The ionisation energy, electron affinity and minimum direct gap of 10 films that contain silver were obtained from HSE06@PBE calculations performed with GPAW and are collected in the table. Prior to these calculations, the structures were relaxed with PBE.

| crystal | crystal structure | film | ionisation energy (eV) | electron affinity (eV) | minimum direct gap (eV) |
|---|---|---|---|---|---|
| LiAgF2(110) | I-42d | 7.3 Å | 7.78 | 4.0 | 3.79 |
| Ag2SO4(001) | Fddd | 15.3 Å | 7.43 | 4.5 | 2.92 |
| InAgS2(11-20) | R-3m | 7.6 Å | 7.19 | 3.6 | 3.57 |
| GaAgSe2(110) | I-42d | 4.3 Å | 6.70 | 3.6 | 3.30 |
| Ag2BrCl(11-20) | R-3m | 6.1 Å | 6.63 | 4.5 | 2.24 |
| Ag2GeS3(010) | Cmc2_1 | 3.5 Å | 6.27 | 3.7 | 2.62 |
| AgP2(001) | P2_1/c | 18.1 Å | 5.51 | 4.9 | 0.86 |
| AgSbTeSe(11-20) | P3m1 | 6.4 Å | 5.07 | 4.3 | 0.96 |
| SrAgSeF(100) | P4/nmm | 8.4 Å | 4.40 | 2.7 | 1.67 |
| Li2AgSb(100) | Cmcm | 8.1 Å | 3.71 | 3.0 | 0.82 |

The minimum direct gap ranges from 0.82 eV for Li2AgSb(100) to 3.79 eV for LiAgF2(110). The minimum direct gap and the ionisation energy are found to rise together in most cases. SrAgSeF(100) goes against this: its minimum direct gap is larger than that of AgP2(001) (1.67 eV against 0.86 eV), yet its ionisation energy is lower (4.40 eV against 5.51 eV).